Formation energy, volume per atom and density: results for crystals that contain arsenic

Calculations with PBEsol in VASP gave formation energy, volume per atom and density for 7 crystals that contain arsenic, as tabulated below. Mean atomic mass comes directly from the chemical formula, not from the calculations.

\begin{tabular}{lrrrrr}
\hline
crystal & structure & formation energy (eV/atom) & volume per atom (Å³) & density (g/cm³) & mean atomic mass (u) \\
\hline
Ni3As & P6\_3/mmc & -0.186 & 11.114 & 9.4 & 63 \\
B4Sb3As & I-42m & 0.297 & 16.768 & 6.0 & 60 \\
Al3In3As4N2 & P3m1 & -0.144 & 20.847 & 5.0 & 63 \\
AlGa2SbAs2 & I-4m2 & -0.263 & 24.660 & 4.9 & 73 \\
TaZn2SbAs4 & Pmm2 & 0.095 & 24.742 & 6.2 & 92 \\
AlIn2SbAs4 & P3m1 & -0.051 & 27.591 & 5.1 & 85 \\
In7SbAs5P & R3m & -0.159 & 28.710 & 5.5 & 95 \\
\hline
\end{tabular}

Of all entries, In7SbAs5P shows the largest volume per atom and Ni3As the smallest: 28.710 Å³ against 11.114 Å³. Mean atomic mass generally follows volume per atom: crystals whose volume per atom is larger mostly have a higher mean atomic mass. B4Sb3As and Ni3As do not fit this pattern. Volume per atom is larger for B4Sb3As (16.768 Å³ against 11.114 Å³), while its mean atomic mass is lower (60 u against 63 u). Averaged over the 3 crystals that contain indium, volume per atom is 25.716 Å³. Over the other crystals it is 19.321 Å³.